The density, mean nearest-neighbour distance and formation energy of 18 crystals that contain selenium in this table come from PBEsol calculations in the unnamed plane-wave code. Mean atomic masses come from the formulas, not from the calculations.

| crystal | density (g/cm³) | mean nearest-neighbour distance (Å) | mean atomic mass (u) | formation energy (eV/atom) |
|---|---|---|---|---|
| AlSe (rock salt) | 4.5 | 2.699 | 53.0 | -0.460 |
| NbPSe (Immm) | 6.6 | 2.507 | 67.6 | -0.821 |
| CdCu2SiSe4 (Aem2) | 5.4 | 2.359 | 72.9 | -0.272 |
| CaInAsSe (R3m) | 4.1 | 2.692 | 77.2 | -0.855 |
| HfTi3Se8 (Cm) | 5.8 | 2.467 | 79.5 | -0.988 |
| Y2Se3 (Immm) | 4.9 | 2.824 | 82.9 | -1.891 |
| Ge2SnSe3 (P-3m1) | 6.0 | 2.823 | 83.5 | -0.303 |
| Cd2SeS (P4/nmm) | 6.6 | 2.690 | 84.0 | -0.509 |
| SrSnSe3 (P6_3/mmc) | 5.4 | 2.856 | 88.6 | -0.814 |
| Hf4TeSe2S5 (Cm) | 6.7 | 2.577 | 96.7 | -1.412 |
| InGeBiSe4 (I-4m2) | 6.6 | 2.700 | 101.8 | -0.264 |
| Pb4Se3S5 (Cm) | 6.4 | 2.706 | 102.2 | -0.001 |
| ZrHf3Se8 (Amm2) | 7.6 | 2.652 | 104.9 | -1.046 |
| Sn5PbSe6 (C2/m) | 6.6 | 2.963 | 106.2 | -0.464 |
| HfW2SnSe8 (C2/m) | 7.7 | 2.562 | 108.1 | -0.530 |
| Cs2Ag8Te3Se3 (Pmm2) | 7.0 | 2.806 | 109.3 | -0.288 |
| HfTa3Se8 (Pmmm) | 8.0 | 2.540 | 112.8 | -0.722 |
| Ta4AlTe4Se4 (F-43m) | 8.2 | 2.551 | 121.3 | -0.604 |

The formation energy is highest for Pb4Se3S5, at -0.001 eV/atom, and lowest for Y2Se3, at -1.891 eV/atom. Between the mean nearest-neighbour distance and the formation energy of these crystals no clear connection appears. For CaInAsSe and Pb4Se3S5 the mean nearest-neighbour distance is close, 2.692 Å and 2.706 Å, while the formation energy is clearly apart, -0.855 eV/atom and -0.001 eV/atom. Some of these crystals exist only on paper. Calculations like these do not tell whether all of them can be made.